This page collects 11 films that contain beryllium together with their band gap and ionisation energy, which we calculated with PBEsol using VASP.

| crystal | crystal structure | film | band gap (eV) | ionisation energy (eV) |
|---|---|---|---|---|
| BeF2(10-11) | P6_222 | 13.3 Å | 6.085 | 8.846 |
| Mg2BeSi3N6(110) | – | 10 Å, Be at the surface | 2.744 | 6.319 |
| ZnBeCdSe3(11-20) | P3m1 | 4.0 Å | 2.516 | 6.010 |
| ZnBe3Cd2Te3Se3(10-10) | P31m | 6.1 Å | 2.037 | 5.651 |
| Be3HgSe2S2(11-20) | R3m | 7.3 Å | 1.744 | 5.584 |
| BeTe(110) | – | 12 Å, Te at the surface | 1.565 | 5.247 |
| BeSnP2(110) | – | 10 Å, P at the surface | 0.386 | 5.237 |
| BeSiAs2(110) | I-42d | 11.3 Å | 0.337 | 5.163 |
| BeGeAs2(11-20) | P3m1 | 9.5 Å | 0.447 | 5.139 |
| BeGeAsP(11-20) | R3m | 7.5 Å | 0.260 | 5.107 |
| LiBeAs(100) | P4/nmm | 11.2 Å | 1.154 | 4.168 |

On the whole, the ionisation energy follows the band gap: where the band gap is larger, the ionisation energy tends to be higher too. LiBeAs(100) and BeSiAs2(110) break the pattern: LiBeAs(100) has the larger band gap of the two (1.154 eV versus 0.337 eV), and still its ionisation energy (4.168 eV) is lower than that of BeSiAs2(110) (5.163 eV). The largest band gap in the table belongs to BeF2(10-11) (6.085 eV), and the smallest to BeGeAsP(11-20) (0.260 eV). For the 4 crystals that contain arsenic, the band gap averages 0.549 eV, whereas the other crystals come to 2.440 eV on average.